The 8 point defects in crystals that contain aluminium in the table below were calculated with PBE in CP2K, and for each we give the maximum atomic spin moment and maximum gap near the Fermi level. Before the calculations reported here, each structure was relaxed with PBEsol.

```
crystal     crystal structure                                                              defect  max. spin moment of an atom (μB)  max. gap near the Fermi level (eV)
MgAl2O4                  Imma                                        Mg vacancy, cell of 27 atoms                             0.366                                 4.1
AlGaCl6                     –                                   Pb-doped, sheet, cell of 32 atoms                             0.206                                 2.6
Cr3AlCl4O4                  –                   Cr vacancy (6-fold site), sheet, cell of 23 atoms                             2.699                                 0.3
ScAlCdO4                  R3m                                 Cd-on-Sc antisite, cell of 28 atoms                             0.150                                 1.9
AlFeBi2O6                  R3                                          Pb-doped, cell of 40 atoms                             4.028                                 1.0
AlP                      Imm2  P vacancy, −1% biaxial strain in the (110) plane, cell of 31 atoms                             0.321                                 1.1
AlGa5As3P3                 Cm                    Al-on-P antisite (site 3 of 3), cell of 36 atoms                             0.000                                 0.9
Al2GaInO6                  R3                                          Zn-doped, cell of 40 atoms                             0.109                                 2.9
```

In this table, the maximum gap near the Fermi level shows no clear dependence on the maximum atomic spin moment. At the top end of the maximum gap near the Fermi level values sits the Mg vacancy in MgAl2O4 with 4.1 eV. At the bottom end is the Cr vacancy in Cr3AlCl4O4 with 0.3 eV.